Below are the band gap and effective hole mass of 18 crystals that contain strontium. They come from GLLB-SC calculations in GPAW 26.7.0. All geometries had been optimized with PBEsol before this work. The column for mean atomic mass is derived from the formula rather than calculated.

| crystal | structure | mean atomic mass (u) | band gap (eV) | hole mass (mₑ) |
|---|---|---|---|---|
| SrZnCdAs2 | P3m1 | 83.1 | 0.53 | 0.1 |
| Sr6BiSbN2 | Fm-3m | 88.4 | 1.54 | 0.3 |
| Sr4Te3S | Pm-3m | 95.7 | 3.57 | 0.4 |
| SrSe | rock salt | 83.3 | 4.29 | 0.5 |
| Sr3CaS4 | Pm-3m | 53.9 | 4.78 | 0.6 |
| SrGa2As2 | P2_1/c | 75.4 | 1.85 | 0.6 |
| SrIF | P6_3/mmc | 77.8 | 6.40 | 0.8 |
| Sr2AsBr | R-3m | 82.5 | 3.05 | 0.8 |
| Sr2H2BrCl | P4mm | 48.8 | 6.99 | 0.9 |
| SrCaO2 | P-6m2 | 39.9 | 6.54 | 1.1 |
| SrAlGeH | P3m1 | 47.1 | 1.55 | 1.5 |
| Sr2HfSnO6 | P4/mmm | 56.8 | 5.21 | 1.5 |
| Sr2SeSO2 | Cc | 53.0 | 2.55 | 1.5 |
| Sr2TiPbO6 | P4mm | 52.6 | 2.24 | 1.9 |
| SrMgF4 | R-3m | 31.3 | 11.42 | 2.1 |
| SrCdF4 | P4/nmm | 46.0 | 7.27 | 2.1 |
| Ba3SrF8 | Pm-3m | 54.3 | 12.06 | 2.3 |
| BaSr3F8 | Pm-3m | 46.0 | 12.16 | 2.8 |

For effective hole mass, BaSr3F8 stands at the top with 2.8 mₑ. SrZnCdAs2 stands at the bottom with 0.1 mₑ. A trend links the two properties. When the mean atomic mass is higher, the effective hole mass is usually smaller. Compare Ba3SrF8 with SrCaO2. The mean atomic mass of Ba3SrF8 is higher, at 54.3 u against 39.9 u. But its effective hole mass is larger, at 2.3 mₑ against 1.1 mₑ.